# Computed surface energy, density of states near the Fermi level and mean nearest-neighbour distance for a set of films that contain tungsten

For 8 films that contain tungsten, the surface energy, density of states near the Fermi level and mean nearest-neighbour distance were calculated with PBEsol using VASP, and the results are given below.

```
crystal,crystal structure,film,surface energy (J/m²),DOS within 0.2 eV of the Fermi level (states/eV per atom),mean nearest-neighbour distance (Å)
TiW4(110),C2/m,8.4 Å,3.71,0.84,2.582
WMoO5(010),Amm2,9.3 Å,0.86,0.31,1.862
VWCN(11-20),R3m,9.0 Å,2.43,0.57,1.984
NbW2Mo(010),Cmm2,6.7 Å,3.29,0.96,2.699
WMoSi4(010),Cmmm,15.6 Å,2.73,0.31,2.559
Ir3W(0001),P6_3/mmc,11.0 Å,2.95,0.67,2.639
Co2W2BAs(100),Pmn2_1,3.4 Å,2.72,1.14,2.160
Ta2WMo(010),Immm,9.2 Å,2.87,0.77,2.714
```

A tendency is seen for the mean nearest-neighbour distance to be larger where the surface energy is higher. An exception to this tendency is TiW4(110): its surface energy is higher than that of Ta2WMo(010) (3.71 J/m² against 2.87 J/m²), yet its mean nearest-neighbour distance is smaller (2.582 Å against 2.714 Å). Of all entries, Ta2WMo(010) has the largest mean nearest-neighbour distance, at 2.714 Å, and WMoO5(010) the smallest, at 1.862 Å.